## Values of band gap and volume per atom in crystals of space group R3m

The table below lists the band gap and volume per atom of 9 crystals of space group R3m, all calculated with r2SCAN+D3(BJ) in VASP 6.6.1.

```
crystal        band gap (eV)  volume per atom (Å³)
SnSe2                   0.00                24.959
AsP                     0.00                18.740
BiAsTe2Se               0.43                29.455
GaBiSb2Te6              0.00                31.711
ZnHgSe2                 0.25                25.593
InBiS3                  1.49                24.145
InAlSb2                 0.95                31.777
AlBPN                   1.06                11.337
RbK3Se2Br6Cl6           2.20                29.014
```

The band gap and the volume per atom vary largely independently of each other across the table.